Below are the density, minimum optical phonon frequency, volume per atom and maximum zone-centre phonon frequency without LO shift of 10 crystals of two elements. None of these numbers comes from experiment. They were all calculated in UPET at the PET-MAD-S 1.6 level.

| crystal | structure | density (g/cm³) | min. optical phonon at Γ (cm⁻¹) | volume per atom (Å³) | max. phonon at Γ, no LO shift (cm⁻¹) |
|---|---|---|---|---|---|
| Zn2Bi | I4_1/amd | 9.29 | 23.77 | 20.2 | 178 |
| MoN | NiAs type | 9.10 | 155.24 | 10.0 | 635 |
| W3Mo4 | C2/m | 13.97 | 133.63 | 15.9 | 217 |
| ZrS2 | P4_2/nmc | 4.07 | -95.45 | 21.1 | 385 |
| Ta3Sb | Pm-3n | 15.10 | 75.08 | 18.3 | 204 |
| SiO2 | P6_422 | 2.43 | -78.48 | 13.7 | 1153 |
| NbSi2 | Fddd | 5.69 | 186.84 | 14.5 | 411 |
| TaN | NiAs type | 15.24 | 126.83 | 10.6 | 673 |
| NbMo5 | P2/m | 9.85 | 117.66 | 16.1 | 221 |
| Ru3W2 | I4/mmm | 15.24 | 54.05 | 14.6 | 217 |

Which crystal has the largest volume per atom? It is ZrS2, at 21.1 Å³. The smallest belongs to MoN, at 10.0 Å³. A rough rule holds in this set. A larger volume per atom tends to come with a lower maximum zone-centre phonon frequency without LO shift. Treat it as a tendency only. Here is a case that breaks the rule. ZrS2 has a volume per atom of 21.1 Å³, W3Mo4 one of 15.9 Å³. So the volume per atom is larger for ZrS2. Its maximum zone-centre phonon frequency without LO shift is 385 cm⁻¹, though, and that is higher than 217 cm⁻¹ for W3Mo4. Look for negative numbers in the phonon frequencies. They are imaginary frequencies, written with a minus sign. When one appears, the structure is not stable as it stands.